Calculations with SevenNet-0+D3(BJ) in SevenNet give the volume per atom and elastic constant C33 for the 17 crystals of space group R3 in the table below.

| crystal | volume per atom (Å³) | C33 (GPa) |
|---|---|---|
| Mg2SiGeO6 | 9.4 | 298.06 |
| Mg2TiSiO6 | 9.5 | 281.15 |
| Mg2HfSiO6 | 10.1 | 217.63 |
| Mg2ZrSiO6 | 10.1 | 185.92 |
| Zn2SiSnO6 | 10.4 | 221.71 |
| Cd2SiGeO6 | 11.0 | 230.50 |
| NaLiTa2O6 | 11.4 | 218.58 |
| MgZnSn2O6 | 11.6 | 199.33 |
| AlIn3O6 | 11.8 | 212.64 |
| LaGa2BiO6 | 12.0 | 197.93 |
| Sc3BiO6 | 12.6 | 178.35 |
| Ru4SiGe3 | 13.7 | 240.96 |
| In3BiO6 | 13.8 | 148.57 |
| KLiBi2O6 | 13.9 | 140.82 |
| CdPO3 | 16.8 | 32.86 |
| Sc2Br3Cl3 | 27.5 | 17.08 |
| AlIn6Sb7 | 34.2 | 61.73 |

The volume per atom and the elastic constant C33 tend to move in opposite directions: crystals with a larger volume per atom usually have a lower elastic constant C33. Ru4SiGe3 and Mg2ZrSiO6 go against this. Although Ru4SiGe3 has the larger volume per atom of the two (13.7 Å³ and 10.1 Å³), its elastic constant C33 of 240.96 GPa is higher than the 185.92 GPa of Mg2ZrSiO6. Averaged over the 14 crystals that contain oxygen, the volume per atom is 11.7 Å³, compared with 25.1 Å³ for the remaining crystals.